# Crystals of space group P2/m, with shear modulus, volume per atom and bulk modulus

Given below are shear modulus, volume per atom and bulk modulus of 7 crystals of space group P2/m, as calculated with PET-OMat-S using UPET.

```
crystal      shear modulus (GPa)  volume per atom (Å³)  bulk modulus (GPa)
BaCaCd4Sb4                 15.47                31.660                36.3
Li2TiNiS4                  31.60                15.939                53.0
CoAu3Sn4                   22.21                21.791                80.4
MnFe2Ni3                   66.98                11.410               119.1
Al5Co2NiIr2                89.10                12.609               187.8
Nb2VRe                     64.97                16.161               218.6
ZrNb2MoN4                 156.84                11.184               278.9
```

ZrNb2MoN4 has the highest bulk modulus in the table, at 278.9 GPa. BaCaCd4Sb4 has the lowest, at 36.3 GPa. A tendency is seen: as the shear modulus rises, the bulk modulus mostly rises with it. Compare Li2TiNiS4 (shear modulus 31.60 GPa, bulk modulus 53.0 GPa) with CoAu3Sn4 (shear modulus 22.21 GPa, bulk modulus 80.4 GPa). Li2TiNiS4 has the higher shear modulus, yet the lower bulk modulus.